### Results for crystals of four elements: density and shear modulus

For 12 crystals of four elements, density and shear modulus were calculated with PBEsol using VASP. The results are given below.

| crystal | density (g/cm³) | shear modulus (GPa) |
|---|---|---|
| HfTiPb2O6 (Fm-3m) | 9.5 | 75.8 |
| Sr2HfNbO6 (P4/mmm) | 6.7 | 93.4 |
| B4AsPN2 (P-42m) | 4.1 | 194.2 |
| YScGa2N4 (R-3m) | 6.2 | 73.4 |
| TiGe2SnO8 (Cmmm) | 5.9 | 113.6 |
| Ta3NbRu4Sb4 (P-43m) | 11.0 | 74.8 |
| AlBSbN (R3m) | 5.0 | 57.4 |
| Ti2NiPtGe2 (P-4m2) | 8.6 | 75.4 |
| HfGeN2O (I4mm) | 6.5 | 33.7 |
| Al3GaAg4O8 (R-3m) | 6.6 | 59.9 |
| Na2AlCoO4 (C2/m) | 4.3 | 98.1 |
| Al2GaIn3N6 (P3m1) | 5.8 | 71.3 |

No clear relation between density and shear modulus is seen in this table. Ta3NbRu4Sb4 has the highest density, at 11.0 g/cm³. B4AsPN2 has the lowest, at 4.1 g/cm³.